Here are volume per atom and Young's modulus for 9 crystals that contain germanium. None of these are measured. They were calculated with PBEsol in VASP.

| crystal | structure | volume per atom (Å³) | Young's modulus (GPa) |
|---|---|---|---|
| Si3Ge2C3 | Fmm2 | 13.159 | 281.38 |
| GeSn2S3 | P-3m1 | 22.076 | 95.89 |
| NaGe2 | CdI2 type | 23.205 | 43.87 |
| CaMg7Ge4 | P-43m | 22.463 | 90.23 |
| SiGe | Pmma | 21.277 | 137.49 |
| WMoGe | R3m | 15.610 | 132.05 |
| ScNbGe2O8 | I-4m2 | 11.179 | 224.69 |
| Hg2Ge | antifluorite | 23.774 | 7.72 |
| ZrPtGe2 | P4/nmm | 16.963 | 200.25 |

- Hg2Ge has the largest volume per atom, at 23.774 Å³. ScNbGe2O8 has the smallest, at 11.179 Å³.
- Sort the crystals by volume per atom. The Young's modulus then mostly falls along the list. So a larger volume per atom tends to go with a lower Young's modulus.
- The tendency does not hold for Si3Ge2C3 and ScNbGe2O8. The volume per atom is 13.159 Å³ for Si3Ge2C3 and 11.179 Å³ for ScNbGe2O8. The Young's modulus is 281.38 GPa for Si3Ge2C3 and 224.69 GPa for ScNbGe2O8, so higher for Si3Ge2C3.